## Computed change in volume per atom and distance to the site's neighbours of point defects in crystals that contain antimony

This entry collects the change in volume per atom and distance to the site's neighbours of 10 point defects in crystals that contain antimony. All values come from optB88-vdW calculations run in CP2K.

| crystal | crystal structure | defect | change in volume (%) | mean distance to neighbours (Å) |
|---|---|---|---|---|
| ScGe2SbTe5 | P3m1 | 20% Bi | 2.159 | 2.9802 |
| KNi2Sb2P2 | Immm | 12.5% Al | 1.960 | 2.3926 |
| GeSb2Te2Se2 | R3m | Cl-doped, cell of 28 atoms | 0.851 | 3.1197 |
| BSbN2 | P3m1 | C-doped, cell of 32 atoms | -0.105 | 1.7138 |
| Sb2TeSe2 | R3m | S-doped, cell of 35 atoms | -0.501 | 3.0151 |
| In2SbAs | I-42d | P-doped, cell of 32 atoms | -0.737 | 2.6312 |
| SnSb2Te4 | R-3m | Se-doped, cell of 28 atoms | -0.969 | 2.9174 |
| ScNi2Sb | Heusler | Si-doped, cell of 32 atoms | -1.561 | 2.4542 |
| Sr2Ca2BiSbO | I4mm | As-doped, cell of 35 atoms | -1.620 | 3.3046 |
| Ga3In3Sb5P | Pm | 10% Si | -2.311 | 2.5936 |

No crystal here exceeds ScGe2SbTe5 with 20% Bi in change in volume per atom, and none falls below Ga3In3Sb5P with 10% Si, whose value of -2.311 % compares with 2.159 % for ScGe2SbTe5 with 20% Bi. Whatever the distance to the site's neighbours, the change in volume per atom varies without any evident dependence on it in this set. The crystals ScGe2SbTe5 with 20% Bi and S-doped Sb2TeSe2 have nearly the same distance to the site's neighbours, 2.9802 Å and 3.0151 Å, but their change in volume per atom differs clearly, at 2.159 % and -0.501 %.